We calculated the density and mean nearest-neighbour distance of 15 crystals of space group C2/m with PET-OMat-S in UPET 0.3.1, and the results are listed below. The mean atomic mass is not a result of the calculations. It follows directly from the formula.

| crystal | density (g/cm³) | mean atomic mass (u) | mean nearest-neighbour distance (Å) |
|---|---|---|---|
| Sr2InSbN4 | 6.54 | 58 | 2.34 |
| NaCrSe2 | 4.58 | 58 | 2.68 |
| Al2CuAg2 | 7.11 | 67 | 2.73 |
| Cr3S4 | 4.09 | 41 | 2.38 |
| Al3Ag | 4.64 | 47 | 2.84 |
| Hf3SiO8 | 8.38 | 58 | 1.93 |
| Ti2Ta4NbVB8 | 9.28 | 66 | 2.25 |
| Ta5Ag3 | 14.11 | 154 | 2.71 |
| Li9Al4 | 1.32 | 13 | 2.69 |
| AlIn3N4 | 7.40 | 53 | 2.17 |
| Sc3In2N5 | 5.95 | 43 | 2.26 |
| LiSc | 2.01 | 26 | 2.88 |
| Cd4Pd3 | 8.61 | 110 | 2.76 |
| Sc7InN8 | 4.80 | 34 | 2.24 |
| Ni3Sn4 | 8.48 | 93 | 2.60 |

Looking down the mean nearest-neighbour distance column, the largest value belongs to LiSc (2.88 Å) and the smallest to Hf3SiO8 (1.93 Å). In this table, the mean nearest-neighbour distance and the density show no clear relation to each other.